Below are the volume per atom and formation energy of 14 crystals that contain platinum. They were calculated with r2SCAN. The program was the unnamed code. The mean atomic mass is fixed by the composition. It was not calculated.

```json
[
  {"crystal": "FeNi6Pt", "structure": "Cmmm", "volume per atom (Å³)": 11.373, "formation energy (eV/atom)": -0.09, "mean atomic mass (u)": 75},
  {"crystal": "V2Zn5Pt", "structure": "C222", "volume per atom (Å³)": 14.197, "formation energy (eV/atom)": -0.12, "mean atomic mass (u)": 78},
  {"crystal": "Ni3PtW", "structure": "Cm", "volume per atom (Å³)": 12.403, "formation energy (eV/atom)": -0.15, "mean atomic mass (u)": 111},
  {"crystal": "Mn2Pt3Ir3B2", "structure": "P4mm", "volume per atom (Å³)": 14.032, "formation energy (eV/atom)": -0.24, "mean atomic mass (u)": 129},
  {"crystal": "NiPt3W", "structure": "Cm", "volume per atom (Å³)": 14.361, "formation energy (eV/atom)": -0.25, "mean atomic mass (u)": 166},
  {"crystal": "Pt2Bi3Sb", "structure": "R-3", "volume per atom (Å³)": 25.101, "formation energy (eV/atom)": -0.31, "mean atomic mass (u)": 190},
  {"crystal": "Ni3PtSi8", "structure": "Cmmm", "volume per atom (Å³)": 13.817, "formation energy (eV/atom)": -0.35, "mean atomic mass (u)": 50},
  {"crystal": "Ni2PdPtSiGe3", "structure": "Pm", "volume per atom (Å³)": 14.506, "formation energy (eV/atom)": -0.39, "mean atomic mass (u)": 83},
  {"crystal": "Al4AgAu2Pt", "structure": "P2_1", "volume per atom (Å³)": 16.806, "formation energy (eV/atom)": -0.48, "mean atomic mass (u)": 101},
  {"crystal": "NbPt2Mo", "structure": "Pmm2", "volume per atom (Å³)": 15.642, "formation energy (eV/atom)": -0.53, "mean atomic mass (u)": 145},
  {"crystal": "PdPtSi2", "structure": "Pmn2_1", "volume per atom (Å³)": 14.921, "formation energy (eV/atom)": -0.61, "mean atomic mass (u)": 89},
  {"crystal": "Ti2Al2Cu2PtIr", "structure": "P-4m2", "volume per atom (Å³)": 14.096, "formation energy (eV/atom)": -0.75, "mean atomic mass (u)": 83},
  {"crystal": "CsRb3Pt2Cl12", "structure": "P-4m2", "volume per atom (Å³)": 28.438, "formation energy (eV/atom)": -1.50, "mean atomic mass (u)": 67},
  {"crystal": "Cs3RbPt2Cl12", "structure": "P-4m2", "volume per atom (Å³)": 29.951, "formation energy (eV/atom)": -1.52, "mean atomic mass (u)": 72}
]
```

As a rule, a higher formation energy goes with a smaller volume per atom in this table. Pt2Bi3Sb and Ti2Al2Cu2PtIr go against this tendency. The formation energy of Pt2Bi3Sb is higher, at -0.31 eV/atom against -0.75 eV/atom. Yet its volume per atom is larger, at 25.101 Å³ against 14.096 Å³. The tendency also fails for V2Zn5Pt and Ni3PtSi8. Here V2Zn5Pt has a higher formation energy (-0.12 eV/atom versus -0.35 eV/atom). Its volume per atom, however, is larger (14.197 Å³ versus 13.817 Å³). Among these crystals, the formation energy is highest for FeNi6Pt (-0.09 eV/atom). It is lowest for Cs3RbPt2Cl12 (-1.52 eV/atom).

Whether each of these crystals can be made is not shown by these calculations. Some have so far existed only on paper.